A table of films that contain antimony with ionisation energy, minimum direct gap and electron affinity

We ran LAK in VASP 6.6.1 on 14 films that contain antimony. What came out is the ionisation energy, minimum direct gap and electron affinity you see in the table. We didn't relax the structures in this step. They'd been relaxed with PBEsol before.

```
crystal             crystal structure                     film  ionisation energy (eV)  minimum direct gap (eV)  electron affinity (eV)
Al6SbAs2P3(100)                    C2                   18.0 Å                   5.575                     1.34                   4.233
BiSb(11-20)                       R3m                   11.1 Å                   4.363                     0.26                   4.192
Ge2Sb2Te5(100)                    P-1                   10.2 Å                   4.389                     0.41                   4.185
Si4SbN3O2(110)                      –   9 Å, Sb at the surface                   5.015                     2.03                   4.175
Ga2InSb2P(100)                  I-4m2                    8.5 Å                   4.591                     0.54                   4.055
AlGa2Sb2As(100)                  Imm2                    8.5 Å                   4.853                     0.90                   3.953
Al2GaSb3(100)                    Imm2                    8.7 Å                   4.912                     1.11                   3.925
Al2Ga3Sb5(11-20)                  R3m                    8.7 Å                   4.804                     1.39                   3.887
AlGa2SbAs2(010)                  Imm2                    8.3 Å                   4.981                     1.43                   3.867
Ga3SbAs2(11-20)                  P3m1                    8.3 Å                   5.005                     1.48                   3.818
AlIn2Sb3(100)                   I-4m2                    9.1 Å                   4.787                     1.19                   3.779
In2SbAs(110)                        –   9 Å, Sb at the surface                   4.606                     1.06                   3.616
Al2Ga2SbP2Cl3(100)                  –  10 Å, Sb at the surface                   5.240                     1.81                   3.466
KSbO2(001)                       C2/c                    6.9 Å                   4.641                     2.39                   2.298
```

The minimum direct gap runs from 0.26 eV for BiSb(11-20) up to 2.39 eV for KSbO2(001). Now compare the ionisation energy with the minimum direct gap. A higher ionisation energy mostly comes with a larger minimum direct gap. The trend isn't perfect. Compare Al6SbAs2P3(100) with KSbO2(001). Ionisation energy: 5.575 eV and 4.641 eV. Minimum direct gap: 1.34 eV and 2.39 eV. So Al6SbAs2P3(100) has the higher ionisation energy, but its minimum direct gap is smaller. Here's a pair worth a look. Ionisation energy: 4.606 eV for In2SbAs(110), 4.641 eV for KSbO2(001). Close. Minimum direct gap: 1.06 eV and 2.39 eV. Not close.